## Calculated values of distance to the site's neighbours, change in volume per atom and substitution energy for silicon-doped crystals

The following table contains calculated distance to the site's neighbours, change in volume per atom and substitution energy for 16 silicon-doped crystals. The calculations were done with PET-MAD-S 1.6 in UPET 0.3.1.

```
crystal        crystal structure                      defect  mean distance to neighbours (Å)  change in volume (%)  substitution energy (eV)
Hf2Al3Cu                    R-3m  Si-doped, cell of 24 atoms                           2.5928                  -0.9                       0.0
YCuAs2                    P4/nmm  Si-doped, cell of 32 atoms                           2.3844                  -0.3                       1.2
NbAl3                     I4/mmm  Si-doped, cell of 36 atoms                           2.8063                  -0.5                       0.3
Nb3Al                      Pm-3n  Si-doped, cell of 32 atoms                           2.8587                  -0.6                      -0.8
Al10WMo                     P312  Si-doped, cell of 36 atoms                           2.7542                  -0.5                       0.5
YAl4GaN6                      Cm  Si-doped, cell of 24 atoms                           1.8324                  -0.8                       1.2
Al3Cu2                    I4/mmm  Si-doped, cell of 25 atoms                           2.7316                  -0.7                       0.6
Al3Ga3SbAs3P2               P31m  Si-doped, cell of 36 atoms                           2.4062                  -0.4                       0.8
AlGaCO                      P3m1  Si-doped, cell of 36 atoms                           2.3547                   2.2                       2.1
NbAlRu2                  Heusler  Si-doped, cell of 32 atoms                           2.6324                  -0.3                       0.6
Li4ZnAg2Ge                   R3m  Si-doped, cell of 32 atoms                           2.6507                  -0.7                       0.2
GaAs                   NiAs type  Si-doped, cell of 36 atoms                           2.5963                  -0.5                       0.5
Zn2PBr                      P3m1  Si-doped, cell of 36 atoms                           2.3320                   0.8                       2.1
Ga3AlAs4                    Pmm2  Si-doped, cell of 32 atoms                           2.4010                  -0.3                       0.8
GeSb2Te4                    R-3m  Si-doped, cell of 28 atoms                           2.9263                  -1.3                       0.5
Ga2InAs2P                   Imm2  Si-doped, cell of 30 atoms                           2.4480                   0.5                       1.5
```

In this set, the distance to the site's neighbours is largest for Si-doped GeSb2Te4 and smallest for Si-doped YAl4GaN6. As a rule, though with some exceptions, I find a smaller distance to the site's neighbours for crystals whose substitution energy is higher. This does not hold for Si-doped Al10WMo and Si-doped Hf2Al3Cu. Although the substitution energy of Si-doped Al10WMo is higher (0.5 eV compared with 0.0 eV), its distance to the site's neighbours of 2.7542 Å is larger than the 2.5928 Å of Si-doped Hf2Al3Cu. The mean distance to the site's neighbours is 2.3398 Å among the 6 crystals that contain gallium and 2.6669 Å among the others.

All defects considered here are neutral. I give their energies for atoms exchanged with the pure elements.